## A table of mean nearest-neighbour distance, band gap and density for crystals of three elements

Using r2SCAN+D3(BJ) in VASP, we obtained the mean nearest-neighbour distance, band gap and density of 12 crystals of three elements. The table shows them.

```
crystal          mean nearest-neighbour distance (Å)  band gap (eV)  density (g/cm³)
Al3InN4 (P-43m)                                1.932           3.10             4.56
Pt3SnSe8 (C2/m)                                2.531           0.35             8.15
Hf2SeS3 (Imm2)                                 2.556           0.39             6.45
MgSnO2 (Pmm2)                                  2.033           1.57             4.42
NbSnS4 (P3m1)                                  2.517           0.00             4.42
W2Se3S (P-6m2)                                 2.500           0.61             8.87
GeSiC2 (P-6m2)                                 1.817           1.78             3.46
PtTeSe (P3m1)                                  2.604           0.00             9.91
ZnSnO3 (R32)                                   2.026           1.87             6.80
TaInSe4 (P-6m2)                                2.671           0.00             7.14
LiAuSb (P-43m)                                 2.760           0.00             8.34
AlB5N6 (P-62m)                                 1.483           4.45             2.41
```

For mean nearest-neighbour distance, LiAuSb stands at the top with 2.760 Å. AlB5N6 stands at the bottom with 1.483 Å. The mean nearest-neighbour distance largely runs against the band gap. Crystals with a larger band gap mostly show a smaller mean nearest-neighbour distance. Compare Hf2SeS3 with NbSnS4. The band gap of Hf2SeS3 is larger, at 0.39 eV against 0.00 eV. But its mean nearest-neighbour distance is larger, at 2.556 Å against 2.517 Å.